What the table holds is the elastic constant C12, elastic constant C33 and lattice parameter a of 15 crystals of space group I4mm that contain carbon, and every value comes from a PET-OMAD-S calculation run in UPET.

| crystal | C12 (GPa) | C33 (GPa) | a (Å) |
|---|---|---|---|
| TaNbWC3 | 291 | 589.4 | 3.12 |
| Nb2VCN2 | 272 | 580.6 | 3.06 |
| HfTaWC3 | 260 | 630.6 | 3.16 |
| TiTaWC3 | 258 | 590.3 | 3.08 |
| TaNbVC3 | 235 | 525.4 | 3.08 |
| TiTaNbC3 | 229 | 575.1 | 3.11 |
| HfTaNbC3 | 228 | 599.4 | 3.18 |
| Hf2NbCN2 | 219 | 549.8 | 3.18 |
| Ti2NbCN2 | 217 | 516.6 | 3.03 |
| TiTaVC3 | 213 | 614.7 | 3.04 |
| Zr2NbCN2 | 213 | 515.1 | 3.20 |
| Ti2VCN2 | 200 | 530.2 | 2.96 |
| HfTiNbC3 | 190 | 561.7 | 3.16 |
| Zr2VCN2 | 185 | 513.5 | 3.17 |
| MoSiC | 47 | 267.9 | 2.90 |

Sorting these crystals by lattice parameter a tells us nothing clear about their elastic constant C33. Of all the crystals here, Zr2NbCN2 gives the largest lattice parameter a, 3.20 Å, and MoSiC the smallest lattice parameter a, 2.90 Å. For Ti2NbCN2 3.03 Å, Zr2NbCN2 3.20 Å, Hf2NbCN2 3.18 Å, where one element steps down a group, the lattice parameter a does not rise or fall consistently from one crystal to the next. If we take just the 4 crystals that contain hafnium, their lattice parameter a averages 3.17 Å, against 3.07 Å for the other crystals.